## Calculated minimum direct gap and mean nearest-neighbour distance of crystals that contain hydrogen

Calculations with rev-vdW-DF2 in VASP yield the minimum direct gap and mean nearest-neighbour distance of 7 crystals that contain hydrogen, which the table collects.

| crystal | structure | minimum direct gap (eV) | mean nearest-neighbour distance (Å) |
|---|---|---|---|
| ScHO2 | Pnma | 4.650 | 1.451 |
| HBr | Cmc2_1 | 4.431 | 1.472 |
| SnPHO3 | Cc | 3.587 | 1.607 |
| MgAl2H8 | P-3m1 | 4.860 | 1.642 |
| GeH2 | P4_32_12 | 1.511 | 1.671 |
| GeH2 | P2_12_12_1 | 1.512 | 1.671 |
| PbHClO | C2/m | 2.846 | 1.764 |

With 1.764 Å, PbHClO has the largest mean nearest-neighbour distance of all, while the mean nearest-neighbour distance of ScHO2, 1.451 Å, is the smallest in the table. As a tendency, the mean nearest-neighbour distance is smaller in those crystals whose minimum direct gap is larger. The tendency does not hold for MgAl2H8 and HBr. Although MgAl2H8 has a larger minimum direct gap (4.860 eV, compared with 4.431 eV), its mean nearest-neighbour distance is larger: 1.642 Å against 1.472 Å.